Calculated bulk modulus and maximum zone-centre phonon frequency without LO shift of crystals of three elements

Listed below are 11 crystals of three elements. For each, the bulk modulus and maximum zone-centre phonon frequency without LO shift were calculated with PET-MAD-S 1.6, using UPET 0.3.1.

| crystal | bulk modulus (GPa) | max. phonon at Γ, no LO shift (cm⁻¹) |
|---|---|---|
| CsLaTe2 (R-3m) | 23.6 | 122.8 |
| Hg4TeS3 (Cm) | 47.4 | 263.3 |
| Be5HgTe6 (Cm) | 52.8 | 467.2 |
| SnPb6S7 (R-3m) | 55.9 | 242.7 |
| SrPdP (P6_3/mmc) | 75.8 | 283.1 |
| Al4AsP3 (Cm) | 76.4 | 429.6 |
| Cu2TeS (I-42d) | 78.0 | 321.0 |
| Y3GaP4 (Pm-3m) | 81.7 | 290.4 |
| TiAl3N4 (P-43m) | 199.3 | 743.5 |
| NbMoN2 (Pnnm) | 295.3 | 580.5 |
| Ta2VN3 (R32) | 338.4 | 622.6 |

The largest value of the maximum zone-centre phonon frequency without LO shift is 743.5 cm⁻¹, for TiAl3N4. The smallest is 122.8 cm⁻¹, for CsLaTe2. The bulk modulus and the maximum zone-centre phonon frequency without LO shift tend to rise together. Where the bulk modulus is higher, the maximum zone-centre phonon frequency without LO shift is mostly higher too. Y3GaP4 and Be5HgTe6 go against this tendency. Y3GaP4 has the higher bulk modulus of the two (81.7 GPa against 52.8 GPa). Yet its maximum zone-centre phonon frequency without LO shift is lower (290.4 cm⁻¹ against 467.2 cm⁻¹). Among the crystals, 3 contain nitrogen. Their mean maximum zone-centre phonon frequency without LO shift is 648.9 cm⁻¹, against 302.5 cm⁻¹ for the rest.